## Table of band gaps for crystals that contain fluorine

The table lists the band gaps of 19 crystals that contain fluorine, calculated with PBE+D3(BJ) in VASP. Structures were not relaxed with the method used here but earlier, with PBEsol. One column is not a calculated result: the mean atomic mass, which is fixed by the formula.

| crystal | band gap (eV) | mean atomic mass (u) |
|---|---|---|
| AlF3 (R-3c) | 7.8 | 20.99 |
| KMgF3 (cubic perovskite) | 7.3 | 24.08 |
| K2NaAlF6 (Fm-3m) | 7.2 | 24.22 |
| SrCa2F6 (P-3m1) | 7.2 | 31.31 |
| RbLiF2 (C2/c) | 6.5 | 32.60 |
| RbCOF3 (P2_1/c) | 6.4 | 28.41 |
| KF (rock salt) | 6.3 | 29.05 |
| Rb2KF3 (C2/c) | 5.9 | 44.50 |
| RbF (rock salt) | 5.8 | 52.23 |
| BaIF (P4/nmm) | 3.9 | 94.41 |
| RbSeCF3 (P2_1/c) | 3.7 | 38.91 |
| Al4N3F3 (C2) | 3.0 | 20.69 |
| CsRbPb2F6 (P4/mmm) | 2.8 | 74.68 |
| LiAgF4 (P2_1/c) | 1.6 | 31.80 |
| LiCd5O3F5 (R3m) | 0.9 | 50.86 |
| SrCdSbF (P4/nmm) | 0.8 | 85.20 |
| BaZnAsF (P4/nmm) | 0.3 | 74.16 |
| Ag2F (CdI2 type) | 0.0 | 78.25 |
| Cu2IF (P3m1) | 0.0 | 68.25 |

With almost equal mean atomic mass, 31.31 u for SrCa2F6 and 31.80 u for LiAgF4, the two crystals still differ clearly in band gap, 7.2 eV against 1.6 eV. A higher mean atomic mass mostly goes with a smaller band gap in this table. The tendency does not hold for RbLiF2 and Al4N3F3: RbLiF2 has the higher mean atomic mass, 32.60 u against 20.69 u, but a larger band gap, 6.5 eV against 3.0 eV. Splitting the table, the 4 crystals that contain potassium give a mean band gap of 6.7 eV and the remaining ones 3.4 eV.